For 21 single layers that contain oxygen, the mean nearest-neighbour distance and minimum direct gap have been calculated with PBE, using VASP. The results are collected in the table below.

| crystal | mean nearest-neighbour distance (Å) | minimum direct gap (eV) |
|---|---|---|
| Ge3SnO4 | 1.97 | 2.904 |
| Cu2SO4 | 1.60 | 2.385 |
| PbO2 | 2.24 | 1.604 |
| CuAuCl2O4 | 1.73 | 0.877 |
| Bi4Se3O3 | 2.51 | 0.948 |
| NbGaSe2O2 | 2.09 | 1.051 |
| CuAuBr2O4 | 1.77 | 0.733 |
| Ca2SnSe6O | 2.46 | 1.640 |
| CdPbO2 | 2.26 | 2.671 |
| Mg2SnSe6O | 2.40 | 1.581 |
| MoO2 | 2.04 | 1.743 |
| BrO3 | 1.71 | 0.974 |
| ZnPbO2 | 2.11 | 3.117 |
| Sc4Se3O3 | 2.25 | 0.891 |
| W2Se3O | 2.31 | 1.845 |
| La2Bi2Se3SO2 | 2.59 | 0.742 |
| Sn3PbO4 | 2.23 | 2.694 |
| ZnSn3O4 | 2.11 | 2.661 |
| SrSnO2 | 2.35 | 1.032 |
| PtO2 | 2.05 | 2.129 |
| WMoO4 | 2.04 | 1.712 |

Within this set of crystals, the mean nearest-neighbour distance gives no reliable indication of the minimum direct gap. For PbO2 and CdPbO2, the mean nearest-neighbour distances agree closely, at 2.24 Å and 2.26 Å, whereas the minimum direct gaps, 1.604 eV and 2.671 eV, are clearly distinct.